This table contains calculated values of formation energy and lattice parameter a for 13 crystals with the rock-salt structure. The calculations used r2SCAN+D3(BJ) and were carried out in VASP. Unlike the other quantities, the mean atomic mass requires no calculation of the crystal. It is fixed by the formula.

| crystal | formation energy (eV/atom) | a (Å) | mean atomic mass (u) |
|---|---|---|---|
| CsBr | -2.1760 | 7.2594 | 106.4 |
| SrTe | -2.0583 | 6.6682 | 107.6 |
| BiI | 0.1538 | 6.6623 | 167.9 |
| HgI | -0.2728 | 6.4273 | 163.7 |
| MgTe | -0.9980 | 5.9007 | 76.0 |
| CuI | -0.1468 | 5.6606 | 95.2 |
| MgSe | -1.4926 | 5.4260 | 51.6 |
| AsS | 0.2067 | 5.2854 | 53.5 |
| GdN | -1.9059 | 4.9531 | 85.6 |
| HgO | -0.2848 | 4.8574 | 108.3 |
| GeC | 1.2003 | 4.3263 | 42.3 |
| MoN | -0.1692 | 4.3146 | 55.0 |
| MgO | -3.1117 | 4.1741 | 20.2 |

Of all entries, CsBr has the largest lattice parameter a, 7.2594 Å, and MgO the smallest, 4.1741 Å. Crystals with a larger lattice parameter a mostly have a higher mean atomic mass as well. MgTe and HgO deviate from this tendency. MgTe has the larger lattice parameter a of the two (5.9007 Å against 4.8574 Å), yet its mean atomic mass is lower than that of HgO (76.0 u against 108.3 u). The 3 crystals that contain iodine have a mean lattice parameter a of 6.2501 Å. The others have a mean of 5.3165 Å. The lattice parameter a is almost equal for SrTe (6.6682 Å) and BiI (6.6623 Å). The mean atomic mass, however, differs clearly: 107.6 u against 167.9 u.